Below you will find 8 crystals with the rock-salt structure. Their formation energy and lattice parameter a were calculated with SG4, and VASP 6.6.1 was the program used. Only the mean atomic mass is not calculated here. It is simply derived from the formula of each crystal.

| crystal | mean atomic mass (u) | formation energy (eV/atom) | a (Å) |
|---|---|---|---|
| GaSb | 95.7 | 0.008 | 5.675 |
| GaAs | 72.3 | −0.059 | 5.286 |
| GaP | 50.3 | −0.082 | 5.070 |
| GaN | 41.9 | −0.141 | 4.217 |
| ZnTe | 96.5 | −0.162 | 5.639 |
| SnTe | 123.2 | −0.308 | 6.258 |
| InS | 73.4 | −0.399 | 5.571 |
| InSe | 96.9 | −0.425 | 5.790 |

One trend stands out: when the mean atomic mass is higher, the lattice parameter a is in most cases larger too. Not every pair follows it. Compare ZnTe and GaSb: the mean atomic mass of ZnTe is 96.5 u, that of GaSb is 95.7 u, but for the lattice parameter a we find 5.639 Å for ZnTe and 5.675 Å for GaSb, so the lattice parameter a of ZnTe is smaller. Here is a series in which only one element moves down its group: GaN 4.217 Å, GaP 5.070 Å, GaAs 5.286 Å, GaSb 5.675 Å. The lattice parameter a grows with each step. Of the crystals listed, 4 contain gallium. Their mean lattice parameter a is 5.062 Å, while the others have a mean of 5.814 Å.